**Crystals with the bcc structure: mean nearest-neighbour distance, Young's modulus, longitudinal speed of sound and Poisson's ratio**

For 7 crystals with the bcc structure, the table gives the mean nearest-neighbour distance, Young's modulus, longitudinal speed of sound and Poisson's ratio that MACE yields at the MACE-MPA-0 level.

| crystal | mean nearest-neighbour distance (Å) | Young's modulus (GPa) | longitudinal speed of sound (km/s) | Poisson's ratio |
|---|---|---|---|---|
| Cr | 2.4813 | 334 | 7.231 | 0.224 |
| Fe | 2.4912 | 256 | 6.570 | 0.292 |
| V | 2.5802 | 59 | 5.758 | 0.447 |
| Mo | 2.7290 | 293 | 6.670 | 0.341 |
| W | 2.7494 | 398 | 5.462 | 0.320 |
| Ta | 2.8740 | 97 | 3.888 | 0.420 |
| Sb | 3.2658 | 33 | 3.259 | 0.414 |

Of all entries, Sb has the largest mean nearest-neighbour distance, at 3.2658 Å, and Cr has the smallest, at 2.4813 Å. Where the longitudinal speed of sound is higher, the mean nearest-neighbour distance is usually smaller. One exception involves Mo and Fe. The longitudinal speed of sound of Mo is higher (6.670 km/s against 6.570 km/s), but its mean nearest-neighbour distance is larger (2.7290 Å against 2.4912 Å).